For 12 crystals of space group P3m1 that contain sulfur, the table gives the lattice parameter a, effective hole mass and formation energy. These values come from calculations with r2SCAN+D3(BJ), carried out in GPAW.

```json
[
  {"crystal": "ZrHfS4", "a (Å)": 3.6519, "hole mass (mₑ)": 0.816, "formation energy (eV/atom)": -1.89},
  {"crystal": "HfSnS4", "a (Å)": 3.6434, "hole mass (mₑ)": 0.924, "formation energy (eV/atom)": -1.25},
  {"crystal": "MgZn2S3", "a (Å)": 3.8447, "hole mass (mₑ)": 0.490, "formation energy (eV/atom)": -1.25},
  {"crystal": "Zn2CdS3", "a (Å)": 3.8801, "hole mass (mₑ)": 0.459, "formation energy (eV/atom)": -0.95},
  {"crystal": "WMoSeS3", "a (Å)": 3.1989, "hole mass (mₑ)": 0.732, "formation energy (eV/atom)": -0.94},
  {"crystal": "AlGaSeS", "a (Å)": 3.6639, "hole mass (mₑ)": 0.487, "formation energy (eV/atom)": -0.84},
  {"crystal": "WSeS", "a (Å)": 3.2314, "hole mass (mₑ)": 0.971, "formation energy (eV/atom)": -0.81},
  {"crystal": "Ga8Se5S3", "a (Å)": 3.6932, "hole mass (mₑ)": 0.379, "formation energy (eV/atom)": -0.73},
  {"crystal": "Ga4Se3S", "a (Å)": 3.7170, "hole mass (mₑ)": 0.362, "formation energy (eV/atom)": -0.72},
  {"crystal": "In4TeSe2S", "a (Å)": 4.0511, "hole mass (mₑ)": 0.277, "formation energy (eV/atom)": -0.61},
  {"crystal": "GaTlS2", "a (Å)": 3.7482, "hole mass (mₑ)": 0.269, "formation energy (eV/atom)": -0.52},
  {"crystal": "GeSnSe3S", "a (Å)": 3.6651, "hole mass (mₑ)": 0.453, "formation energy (eV/atom)": -0.34}
]
```

If we compare the effective hole mass with the lattice parameter a, the one generally rises as the other falls, though not in every case. The tendency does not always hold. For MgZn2S3 the effective hole mass is 0.490 mₑ, for Ga8Se5S3 it is 0.379 mₑ. The lattice parameter a of MgZn2S3 is 3.8447 Å, which is larger than the 3.6932 Å of Ga8Se5S3.

Likewise, when we compare Zn2CdS3 with Ga4Se3S, Zn2CdS3 has the larger effective hole mass of the two, at 0.459 mₑ versus 0.362 mₑ, whereas its lattice parameter a, 3.8801 Å, is larger than that of Ga4Se3S, which is 3.7170 Å. No crystal in the table exceeds In4TeSe2S in lattice parameter a, which reaches 4.0511 Å there, and none falls below WMoSeS3, at 3.1989 Å.